A comparison of minimum direct gaps across crystals of space group Cm

The following table lists 12 crystals of space group Cm together with their minimum direct gaps, values that were obtained from PBE+D3(BJ) calculations carried out in CP2K. Before these calculations were carried out, the crystal structures had been relaxed with a different method, PBEsol. The column of mean atomic masses stands apart from the rest, as these values follow from the formula rather than from the calculations.

```
crystal      minimum direct gap (eV)  mean atomic mass (u)
Al2GaIn2P5                      1.67                  50.8
Al2GaIn2Sb5                     0.41                  96.2
Rb2Ge2I3Br3                     0.49                  93.7
Ga3InO6                         1.84                  42.0
K2Ge2I3Br3                      0.64                  84.4
Na3AgH4O4                       1.25                  20.4
Cs2Ge2I3Br3                     0.51                 103.1
Ga2InN3                         0.76                  49.4
Ga5InN6                         1.28                  45.6
MgZnO2                          1.87                  30.4
Mg2Al3GaO8                      3.41                  23.4
ZnAl4CdO8                       2.06                  29.6
```

Within this set, Mg2Al3GaO8 has the largest minimum direct gap, at 3.41 eV, whereas Al2GaIn2Sb5 has the smallest minimum direct gap, at 0.41 eV. Looking across the table, the mean atomic mass is mostly lower where the minimum direct gap is larger, even if this does not hold for every pair of crystals. An exception can be seen in Ga3InO6 compared with Na3AgH4O4, since Ga3InO6 has a larger minimum direct gap (1.84 eV as opposed to 1.25 eV) but a higher mean atomic mass (42.0 u as opposed to 20.4 u). Along K2Ge2I3Br3 0.64 eV, Rb2Ge2I3Br3 0.49 eV, Cs2Ge2I3Br3 0.51 eV, where the changing element moves down its group, the minimum direct gap goes up at some steps and down at others. The mean minimum direct gap is 2.09 eV among the 5 crystals that contain oxygen and 0.82 eV among those that do not.